**Layer spacing, mean nearest-neighbour distance, minimum direct gap and energy above the bulk of sheets that contain tungsten**

The following table collects the layer spacing, mean nearest-neighbour distance, minimum direct gap and energy above the bulk for 13 sheets that contain tungsten. Every entry comes from a calculation with r2SCAN+D3(BJ) in the unnamed code.

| crystal | form | layer spacing (Å) | mean nearest-neighbour distance (Å) | minimum direct gap (eV) | energy above the bulk (J/m²) |
|---|---|---|---|---|---|
| WMoTe4 | 4 layers | 7.099 | 2.719 | 0.986 | 0.441 |
| WMoTe2S2 | 2 layers | 6.909 | 2.506 | 1.165 | 0.413 |
| WTeSe | 3 layers | 6.814 | 2.600 | 0.277 | 0.526 |
| W2TeS3 | 2 layers | 6.596 | 2.454 | 0.810 | 0.523 |
| WMoSe3S | 2 layers | 6.479 | 2.467 | 1.321 | 0.477 |
| W2Mo3Se7S3 | 2 layers | 6.463 | 2.466 | 1.485 | 0.464 |
| WMoSe2S2 | 5 layers | 6.395 | 2.442 | 1.470 | 0.476 |
| W2MoSeS5 | 2 layers | 6.279 | 2.414 | 1.647 | 0.469 |
| WS2 | 5 layers | 6.205 | 2.405 | 1.737 | 0.477 |
| WMo2S6 | 4 layers | 6.171 | 2.400 | 0.971 | 0.480 |
| HfW2O8 | 3 layers | 5.891 | 1.790 | 4.318 | 0.562 |
| Cu2WS4 | 3 layers | 5.186 | 2.250 | 1.812 | 0.350 |
| WMoO4 | 3 layers | 4.991 | 2.018 | 1.683 | 0.459 |

There is a clear tendency here: where the mean nearest-neighbour distance is larger, the layer spacing is usually larger too. An exception appears with WTeSe and WMoTe2S2. Although WTeSe has the larger mean nearest-neighbour distance (2.600 Å against 2.506 Å), its layer spacing of 6.814 Å is smaller than the 6.909 Å of WMoTe2S2. Of all the crystals listed, WMoTe4 has the largest mean nearest-neighbour distance, 2.719 Å, while HfW2O8 has the smallest, 1.790 Å.